**Calculated band gap, mean nearest-neighbour distance and formation energy of crystals of space group Pmma that contain oxygen**

For 14 crystals of space group Pmma that contain oxygen, the band gap, mean nearest-neighbour distance and formation energy were calculated with PBE. The calculations were performed with VASP 6.6.1, and the results are collected in the table.

| crystal | band gap (eV) | mean nearest-neighbour distance (Å) | formation energy (eV/atom) |
|---|---|---|---|
| InAg3O2 | 0.000 | 2.1307 | -0.2041 |
| HgPbO2 | 0.000 | 2.3757 | -0.5501 |
| CrSeO6 | 0.000 | 1.6985 | -0.7254 |
| InAgO2 | 0.000 | 2.1782 | -0.8569 |
| ZnGeSnO4 | 0.000 | 2.0633 | -1.2917 |
| Sr6SiGeO2 | 0.220 | 2.6878 | -1.3687 |
| ZnCdSnO4 | 0.380 | 2.0608 | -1.4095 |
| RuWO5 | 0.000 | 1.9105 | -1.5796 |
| WGeO5 | 0.000 | 1.8980 | -1.7020 |
| MgZnSnO4 | 1.254 | 2.0186 | -1.8883 |
| WMoO6 | 0.187 | 1.8223 | -2.0594 |
| ZrSiO4 | 4.142 | 1.7344 | -2.9878 |
| LuYAl2O6 | 4.514 | 1.9648 | -3.3146 |
| Sr2ZrHfO6 | 3.747 | 2.1803 | -3.3603 |

Where the band gap is larger, the formation energy is mostly lower. One deviation from the trend is found when Sr6SiGeO2 is compared with WGeO5: with a larger band gap (0.220 eV against 0.000 eV), Sr6SiGeO2 nevertheless has a formation energy that is higher (-1.3687 eV/atom against -1.7020 eV/atom).

The tendency is also not followed by ZnCdSnO4 and WMoO6. A larger band gap is computed for ZnCdSnO4 (0.380 eV) than for WMoO6 (0.187 eV), whereas the formation energy of ZnCdSnO4, -1.4095 eV/atom, is higher than that of WMoO6, -2.0594 eV/atom. The formation energy ranges from -3.3603 eV/atom for Sr2ZrHfO6 to -0.2041 eV/atom for InAg3O2.